Calculations with PBE in VASP supplied the density and volume per atom shown for the 6 crystals of space group I4/mmm that contain tellurium in this table.

| crystal | density (g/cm³) | volume per atom (Å³) |
|---|---|---|
| Co2Te | 9.287 | 14.63 |
| Si2BiTe5 | 7.150 | 26.22 |
| Si3Bi2Te2 | 6.145 | 29.24 |
| CdTe6 | 4.637 | 44.92 |
| ZnBe2Te2O | 4.575 | 21.45 |
| BeTeS4 | 3.683 | 19.90 |

The highest density in the set belongs to Co2Te (9.287 g/cm³), and the lowest belongs to BeTeS4 (3.683 g/cm³). Plotted against each other, the volume per atom and the density of these crystals scatter without a clear trend. The density of a crystal follows from the mean atomic mass and the volume per atom: dividing the first, in u, by the second, in Å³, and multiplying by 1.6605 yields g/cm³.

PBE usually gives volumes slightly larger than measured, and so densities slightly too low.